Crystals of space group P-4m2 that contain phosphorus: band gap and lattice parameter a

The table below lists the band gap and lattice parameter a of 15 crystals of space group P-4m2 that contain phosphorus, calculated with PBEsol in the unnamed code.

| crystal | band gap (eV) | a (Å) |
|---|---|---|
| Ga3CuP2Te2 | 0.281 | 4.02 |
| AlInP2 | 1.499 | 4.01 |
| Al3GaIn2P6 | 1.470 | 3.96 |
| In2SbP | 0.000 | 4.38 |
| Al2SbP | 0.548 | 4.10 |
| AlGa2AsP4 | 0.000 | 3.90 |
| AlBP2 | 0.506 | 3.47 |
| AlGaIn2P4 | 1.259 | 4.00 |
| Al2Ga2As3P | 1.125 | 3.97 |
| ZnSnP2 | 0.489 | 3.99 |
| Ni2PBr | 0.000 | 3.19 |
| Al2GaInP4 | 1.465 | 3.93 |
| Ga3CuP2S2 | 0.683 | 3.79 |
| Ga3CuP2Se2 | 0.435 | 3.88 |
| Ga2PN | 0.000 | 3.52 |

The band gap and the lattice parameter a show no clear relation in this table. Averaged over the 5 crystals that contain indium, the band gap is 1.139 eV, compared with 0.407 eV for the remaining crystals. Whether every crystal in the list can be made is not decided by such calculations. Some of them are purely hypothetical.